For 8 crystals that contain cobalt, the orbital moment of the most magnetic element and mean nearest-neighbour distance listed here come from calculations with LDA, carried out in the unnamed plane-wave code.

| crystal | orbital moment of the most magnetic element (μB) | mean nearest-neighbour distance (Å) |
|---|---|---|
| MnCoGe (P6_3/mmc) | 0.017 | 2.3544 |
| Mn4FeCo3 (P4/mmm) | 0.017 | 2.3909 |
| ZnFeCo2 (Heusler) | 0.049 | 2.3990 |
| Mn4Co3Pt (P4/mmm) | 0.022 | 2.4402 |
| MnCoRhGe (F-43m) | 0.018 | 2.5079 |
| CoNiPt4 (P4/nmm) | 0.039 | 2.5722 |
| CoPt2 (I4/mmm) | 0.036 | 2.5741 |
| CoPt7 (Fm-3m) | 0.007 | 2.7250 |

In this set of crystals, the mean nearest-neighbour distance does not appear to depend in any clear way on the orbital moment of the most magnetic element.